### Calculated band gaps for crystals of space group I-4m2 that contain antimony

The table lists 8 crystals of space group I-4m2 that contain antimony together with their band gaps, as calculated with PBE+D3(BJ) in GPAW 26.7.0. The crystal structures were relaxed beforehand with PBEsol. The mean atomic mass is not a calculated result. It follows directly from the formula.

| crystal | band gap (eV) | mean atomic mass (u) |
|---|---|---|
| AlB2Sb2P | 0.00 | 54 |
| AlB2Sb3 | 0.24 | 69 |
| AlGa2Sb2P | 0.52 | 73 |
| AlIn2Sb2P | 0.27 | 89 |
| AlGa2Sb3 | 0.44 | 89 |
| Ga2InSb2As | 0.00 | 95 |
| AlIn2Sb3 | 0.25 | 104 |
| InSb | 0.00 | 118 |

Knowing the mean atomic mass of a crystal in this table tells us little about its band gap.